# Maximum zone-centre phonon frequency without LO shift and Young's modulus for a set of crystals that contain gallium

The table lists the maximum zone-centre phonon frequency without LO shift and Young's modulus of 20 crystals that contain gallium, as calculated with SevenNet-l3i5 in SevenNet 0.13.0.

\begin{tabular}{lrrr}
\hline
crystal & structure & max. phonon at Γ, no LO shift (cm⁻¹) & Young's modulus (GPa) \\
\hline
Ga3In2Sb5 & R3m & 175 & 38.47 \\
GaInBiAs & P3m1 & 189 & 32.42 \\
GaInAs2 & P-4m2 & 218 & 66.53 \\
Ga2FeCo & P2\_1 & 271 & 75.36 \\
Li2Zn2GaSb & Pm & 283 & 33.41 \\
YGaCu2S4 & I-4 & 308 & 36.51 \\
AlGa2As3 & Imm2 & 327 & 75.79 \\
Ga6As5P & P3m1 & 332 & 79.68 \\
Zn2GaAgS4 & Pmn2\_1 & 337 & 61.36 \\
AlGa6N7 & C2/m & 620 & 255.15 \\
AlGaIn2O6 & R3 & 638 & 202.71 \\
Mg2ScGa3O8 & R-3m & 639 & 173.84 \\
Ga4InN5 & Imm2 & 639 & 204.32 \\
YScGaN3 & Cm & 649 & 124.57 \\
Sc2GaN3 & P-3m1 & 659 & 208.07 \\
AlGaIn2O6 & P-6m2 & 678 & 199.57 \\
Sc2AlGaN4 & Pm & 686 & 142.87 \\
BaAlGaO3F2 & P-62c & 747 & 105.40 \\
Y2VGaO7 & Cm & 912 & 98.59 \\
BaGa2Si2O8 & P-3 & 1103 & 83.12 \\
\hline
\end{tabular}

Among the crystals listed, BaGa2Si2O8 has the highest maximum zone-centre phonon frequency without LO shift, at 1103 cm⁻¹, and Ga3In2Sb5 the lowest, at 175 cm⁻¹. Crystals with a higher maximum zone-centre phonon frequency without LO shift tend to have a higher Young's modulus as well.

The tendency is not followed by BaGa2Si2O8 and AlGa6N7. Although the maximum zone-centre phonon frequency without LO shift of BaGa2Si2O8 is higher (1103 cm⁻¹ against 620 cm⁻¹), its Young's modulus is lower than that of AlGa6N7 (83.12 GPa against 255.15 GPa). A further exception is formed by Y2VGaO7 and Ga4InN5: Y2VGaO7 has the higher maximum zone-centre phonon frequency without LO shift of the two (912 cm⁻¹ against 639 cm⁻¹), yet its Young's modulus is lower than that of Ga4InN5 (98.59 GPa against 204.32 GPa).